Calculated values of change in volume per atom, substitution energy and distance to the site's neighbours across point defects in crystals that contain lead

The table below lists the calculated change in volume per atom, substitution energy and distance to the site's neighbours of 10 point defects in crystals that contain lead. All values were obtained with r2SCAN+rVV10 in the unnamed code.

```
crystal      crystal structure                      defect  change in volume (%)  substitution energy (eV)  mean distance to neighbours (Å)
PbTe                 rock salt   W-doped, cell of 32 atoms                  -1.9                       4.1                           2.9047
Ti3PbO7                 P2_1/m  Sb-doped, cell of 44 atoms                  -0.8                       1.2                           2.2643
Al2PbO4                   Ama2  Si-doped, cell of 42 atoms                  -0.6                       2.0                           1.6282
PbO2                      Pa-3  Nb-doped, cell of 48 atoms                  -0.6                      -7.0                           2.0114
PbSbS2Br                  C2/m   P-doped, cell of 30 atoms                  -0.5                       1.9                           2.7356
Mg3Pb4Se4S3                R3m  As-doped, cell of 42 atoms                  -0.4                       1.9                           2.8461
Pb2Bi2Te5                P-3m1  Al-doped, cell of 36 atoms                  -0.1                       0.4                           2.5853
Sn4Pb2Se3S3                 Pm  Bi-doped, cell of 24 atoms                   0.8                       1.8                           3.0821
PbTiO3                    P4mm  Sn-doped, cell of 40 atoms                   0.9                       0.4                           2.5936
SnPb3O6                    R-3  Bi-doped, cell of 40 atoms                   2.5                       2.7                           2.1305
```

No clear connection between the substitution energy and the change in volume per atom emerges from these values. The defects studied carry no charge, and their energies are for atoms exchanged with the pure elements.